**Calculated mean nearest-neighbour distance and density of states at the Fermi level of crystals of three elements**

The table lists the calculated mean nearest-neighbour distance and density of states at the Fermi level of 12 crystals of three elements. All values were obtained with PBEsol in VASP.

```
crystal	structure	mean nearest-neighbour distance (Å)	DOS at the Fermi level (states/eV per atom)
MnFe2Co	P4/mmm	2.4105	1.077
HfMoN	Pmn2_1	2.1242	0.531
Ti2AlN	P6_3/mmc	2.2507	0.498
TiMo3N4	P-6m2	2.1315	0.462
Ta2NbGe6	C222	2.6543	0.441
Zr2AlN	P6_3/mmc	2.4293	0.384
Ga3SbN4	P3m1	1.9751	0.343
ZrHfSe4	R-3m	2.6612	0.333
TlIr2Pb2	P-3m1	2.8061	0.322
Zn2SbI	P-6m2	2.8251	0.311
In2CS	R-3m	2.4784	0.252
Zn2AsI	P-6m2	2.6902	0.202
```

With 1.077 states/eV per atom, MnFe2Co has the highest density of states at the Fermi level of all crystals in the table, whereas the density of states at the Fermi level of Zn2AsI is lowest, at 0.202 states/eV per atom. Where the mean nearest-neighbour distance is larger, the density of states at the Fermi level is mostly lower. An exception to this trend is MnFe2Co: its mean nearest-neighbour distance is larger than that of Ga3SbN4 (2.4105 Å vs 1.9751 Å), yet its density of states at the Fermi level is higher (1.077 states/eV per atom vs 0.343 states/eV per atom).